## Results for crystals that contain sulfur: effective hole mass and band gap

For 18 crystals that contain sulfur, the effective hole mass and band gap were calculated with PBE using FLEUR MaX-R8.1. The results are tabulated below. Before these runs, the structures had been relaxed using PBEsol. Calculated with PBE, band gaps tend to fall below measured ones.

| crystal | structure | hole mass (mₑ) | band gap (eV) |
|---|---|---|---|
| Li3NbS4 | P-43m | 2.048 | 2.83 |
| BaNa2S2 | P-3m1 | 1.010 | 3.10 |
| AlInS3 | P6_3/mmc | 0.810 | 1.21 |
| SrLi2SnS4 | I-42m | 0.800 | 2.50 |
| Li2S | antifluorite | 0.719 | 3.38 |
| Al2GaInS6 | R3 | 0.651 | 1.70 |
| ZnBeS2 | P3m1 | 0.565 | 3.09 |
| MgZn2S3 | P3m1 | 0.542 | 2.37 |
| MgS | rock salt | 0.500 | 2.82 |
| CaS | rock salt | 0.489 | 2.29 |
| ZnPbSeS | P3m1 | 0.485 | 0.68 |
| CdSiCS | P3m1 | 0.463 | 0.68 |
| CaMgS2 | P4/mmm | 0.457 | 2.20 |
| Zn4S3O | Cm | 0.400 | 0.81 |
| Hg2PbSeS2 | I-4m2 | 0.381 | 0.54 |
| MgZn2CdSe2S2 | Cm | 0.375 | 1.69 |
| La2TeS2 | I4/mmm | 0.358 | 1.16 |
| AgAuS | Cmcm | 0.126 | 0.41 |

At the top of the range for effective hole mass stood Li3NbS4 with 2.048 mₑ, and at the bottom stood AgAuS with 0.126 mₑ. A larger band gap tended to go with a larger effective hole mass in this table. One case ran the other way: MgS, with the larger band gap (2.82 eV against 1.21 eV for AlInS3), had an effective hole mass of 0.500 mₑ, smaller than the 0.810 mₑ of AlInS3. For the 3 crystals that contain lithium, the mean effective hole mass came to 1.189 mₑ. For the remaining crystals it came to 0.507 mₑ.